Results for crystals of space group Cm: Debye temperature and mean nearest-neighbour distance

The table below lists the Debye temperature and mean nearest-neighbour distance of 6 crystals of space group Cm, all calculated with PET-MAD-S 1.6 in UPET 0.3.1.

| crystal | elastic Debye temperature (K) | mean nearest-neighbour distance (Å) |
|---|---|---|
| Mg10Al3In | 379.1 | 2.875 |
| WMo2N3 | 589.5 | 2.167 |
| BaMgCl2F2 | 241.7 | 2.264 |
| Ga4Te2SeS3 | 239.9 | 2.371 |
| Hf2Nb3CN4 | 537.0 | 2.192 |
| Rb2K2Se3S3 | 176.1 | 2.665 |

Of all crystals in the table, Mg10Al3In has the largest mean nearest-neighbour distance (2.875 Å) and WMo2N3 the smallest mean nearest-neighbour distance (2.167 Å). There is a rough trend that the mean nearest-neighbour distance is smaller where the Debye temperature is higher. Mg10Al3In and Ga4Te2SeS3 go the other way. Although the Debye temperature of Mg10Al3In (379.1 K) is higher than that of Ga4Te2SeS3 (239.9 K), the mean nearest-neighbour distance of Mg10Al3In (2.875 Å) is larger than that of Ga4Te2SeS3 (2.371 Å).